Computed values of volume per atom and maximum atomic spin moment for crystals that contain oxygen

I used VASP with LDA to calculate the volume per atom and maximum atomic spin moment of 11 crystals that contain oxygen. The table collects the results.

| crystal | structure | volume per atom (Å³) | max. spin moment of an atom (μB) |
|---|---|---|---|
| CoO | rock salt | 8.4 | 1.7 |
| ZnCdNi4O8 | F-43m | 9.9 | 0.6 |
| CaMnO3 | cubic perovskite | 10.0 | 2.4 |
| CaMnO3 | P6_3/mmc | 10.5 | 2.5 |
| ScTiO3 | R3c | 10.6 | 0.2 |
| BiFeO3 | cubic perovskite | 10.7 | 2.3 |
| Hf2NbVO8 | Cmm2 | 11.3 | 1.6 |
| TiMnIn2O6 | P-6m2 | 11.4 | 3.1 |
| Gd2O3 | P-3m1 | 13.5 | 6.8 |
| HfVO4 | Pmc2_1 | 16.8 | 0.8 |
| CsCeO2 | P4/mmm | 21.2 | 0.2 |

There is no clear tendency linking the volume per atom with the maximum atomic spin moment among these crystals.